Computed change in volume per atom, maximum gap near the Fermi level and distance to the site's neighbours for a set of point defects in crystals that contain silicon

The table below lists the change in volume per atom, maximum gap near the Fermi level and distance to the site's neighbours of 9 point defects in crystals that contain silicon, calculated with r2SCAN in the unnamed plane-wave code.

| crystal | crystal structure | defect | change in volume (%) | max. gap near the Fermi level (eV) | mean distance to neighbours (Å) |
|---|---|---|---|---|---|
| Si5GeN8 | I-4 | 20% In | 10.256 | 2.6 | 2.0411 |
| ZnSiO3 | R-3 | 25% Sn | 6.918 | 3.8 | 2.0198 |
| Si3Ge5Sn2 | Imm2 | Sb-doped, cell of 30 atoms | 3.040 | 0.4 | 2.6659 |
| Si15Ge | Cm | In-doped, cell of 48 atoms | 1.247 | 0.4 | 2.5728 |
| SiGe | P-6m2 | Sb-doped, +0.8% biaxial strain in the (0001) plane, cell of 36 atoms | 0.621 | 0.5 | 2.6014 |
| CdAg2SiS4 | Pmn2_1 | As-doped, cell of 32 atoms | 0.598 | 0.6 | 2.3135 |
| ZnAg2SiO4 | Pc | Cu-doped, cell of 32 atoms | −0.339 | 0.7 | 1.9695 |
| Si | Cmcm | Co-doped, cell of 60 atoms | −0.441 | 0.3 | 2.2776 |
| Mg2SiSnO6 | R3 | Ga-doped, cell of 40 atoms | −1.214 | 4.5 | 2.0048 |

Among the crystals in the table, Sb-doped Si3Ge5Sn2 has the largest distance to the site's neighbours, at 2.6659 Å, and Cu-doped ZnAg2SiO4 has the smallest distance to the site's neighbours, at 1.9695 Å. For most pairs of crystals in the table, the one with the larger distance to the site's neighbours has the smaller maximum gap near the Fermi level.

One departure from the trend concerns Sb-doped SiGe and Co-doped Si. With 2.6014 Å against 2.2776 Å, Sb-doped SiGe has the larger distance to the site's neighbours, but its maximum gap near the Fermi level (0.5 eV) is larger than that of Co-doped Si (0.3 eV). Taking separately the 3 crystals that contain oxygen, one finds a mean distance to the site's neighbours of 1.9980 Å for them and of 2.4120 Å for the rest.